Calculated values of the change in volume per atom, maximum atomic spin moment and distance to the site's neighbours are reported for 9 point defects in crystals that contain zinc. The unnamed code was used throughout, with r2SCAN+rVV10 as the method.

```
crystal     crystal structure                      defect  change in volume (%)  max. spin moment of an atom (μB)  mean distance to neighbours (Å)
ZnHgSn2Sb4                I-4  Fe-doped, cell of 32 atoms                -2.048                             3.398                            2.598
ZnSnO3                    R-3  Fe-doped, cell of 40 atoms                -1.533                             3.408                            1.966
InGaZnO4                  R3m  Mn-doped, cell of 49 atoms                -1.113                             3.555                            2.066
ZnS               zinc blende  Ni-doped, cell of 32 atoms                -0.695                             1.339                            2.261
Cu2ZnSnS4                 I-4  Ta-doped, cell of 32 atoms                -0.659                             0.507                            2.345
Mg2ZnSe2S              Cmc2_1  Cu-doped, cell of 48 atoms                -0.235                             0.426                            2.360
ZnSe                 wurtzite  Pt-doped, cell of 36 atoms                 0.154                             0.869                            2.493
ZnTe              zinc blende   P-doped, cell of 32 atoms                 1.281                             0.423                            2.781
TiZnO3                    R3c  In-doped, cell of 40 atoms                 1.391                             0.128                            2.166
```

Among the crystals considered, In-doped TiZnO3 has the largest change in volume per atom, at 1.391 %, while the smallest change in volume per atom, -2.048 %, is obtained for Fe-doped ZnHgSn2Sb4. A tendency for the maximum atomic spin moment to be smaller in crystals whose change in volume per atom is larger can be seen in the table. An exception is found for Mn-doped InGaZnO4 and Fe-doped ZnHgSn2Sb4. The change in volume per atom of Mn-doped InGaZnO4 is larger (-1.113 % against -2.048 %), yet its maximum atomic spin moment is larger (3.555 μB against 3.398 μB). For the 3 crystals that contain tin, the change in volume per atom averages -1.413 %, against 0.131 % for all other entries.